Calculations with HSE06@PBE in GPAW gave ionisation energy, minimum direct gap and electron affinity for 13 films with (100) faces. The results are listed below. These calculations start from structures relaxed with another method, PBE.

\begin{tabular}{lrrrrr}
\hline
crystal & crystal structure & film & ionisation energy (eV) & minimum direct gap (eV) & electron affinity (eV) \\
\hline
HfO2(100) & Pca2\_1 & 7.9 Å & 8.3 & 5.87 & 2.45 \\
HfSiO4(100) & I-4m2 & 5.6 Å & 7.2 & 5.27 & 2.27 \\
CaH2(100) & Pnma & 14.8 Å & 5.9 & 4.45 & 1.66 \\
Mg3ZnO4(100) & I4/mmm & 4.3 Å & 6.3 & 4.33 & 2.40 \\
Sr2ZrSnO6(100) & I4/m & 8.7 Å & 7.3 & 4.24 & 3.02 \\
Al4N3F3(100) & C2 & 12.3 Å & 5.7 & 2.89 & 2.86 \\
MgGeN2(100) & Pna2\_1 & 11.1 Å & 5.7 & 2.54 & 3.25 \\
GaPSe4(100) & I-4 & 12.0 Å & 6.5 & 2.26 & 4.24 \\
ZnCd2Se3(100) & I-4m2 & 8.5 Å & 6.3 & 2.19 & 4.08 \\
Ga4AsP2N(100) & – & 8 Å, N at the surface & 5.8 & 2.12 & 3.78 \\
AlGa2As3(100) & Imm2 & 8.1 Å & 5.5 & 1.97 & 3.72 \\
Si3Ge2(100) & C2/m & 17.1 Å, H-capped & 4.9 & 1.48 & 3.43 \\
AlGa2Sb3(100) & Imm2 & 8.8 Å & 4.9 & 1.37 & 3.68 \\
\hline
\end{tabular}

HfO2(100) has the largest minimum direct gap in the table, 5.87 eV. The smallest minimum direct gap belongs to AlGa2Sb3(100), with 1.37 eV. Where the ionisation energy is higher, the minimum direct gap is mostly larger too. GaPSe4(100) does not follow this. Its ionisation energy is higher than that of CaH2(100), 6.5 eV against 5.9 eV. Yet its minimum direct gap is smaller: 2.26 eV against 4.45 eV. The ionisation energy is almost equal for CaH2(100) (5.9 eV) and Ga4AsP2N(100) (5.8 eV). The minimum direct gap is not: 4.45 eV for CaH2(100), 2.12 eV for Ga4AsP2N(100).